**Density, mean nearest-neighbour distance and formation energy, computed for crystals that contain molybdenum**

This table contains 7 crystals that contain molybdenum with their density, mean nearest-neighbour distance and formation energy, calculated with r2SCAN in the unnamed code. Unlike the other columns, mean atomic mass does not come from the calculations but from the formula.

```
crystal	mean atomic mass (u)	density (g/cm³)	mean nearest-neighbour distance (Å)	formation energy (eV/atom)
Al5Mo (R-3c)	38	4.22	2.71	-0.26
CrRe2MoO12 (I4/mmm)	45	5.75	1.83	-1.73
NbMoAs4 (P2/m)	81	7.68	2.58	-0.44
V2Mo8Si3Ge3 (C2)	73	8.51	2.52	-0.33
Mo2Pb3O7 (I4/mmm)	77	9.30	2.13	-1.56
TaMoCN (P-6m2)	76	10.22	2.10	-0.42
HfMoCO (P3m1)	76	11.03	2.22	-1.07
```

Mean nearest-neighbour distance ranges from 1.83 Å for CrRe2MoO12 to 2.71 Å for Al5Mo. The data show a general tendency for mean nearest-neighbour distance to increase as formation energy increases. One exception: formation energy is -0.42 eV/atom for TaMoCN and -1.07 eV/atom for HfMoCO, while mean nearest-neighbour distance is 2.10 Å for TaMoCN and 2.22 Å for HfMoCO, so the mean nearest-neighbour distance of TaMoCN is smaller despite its higher formation energy.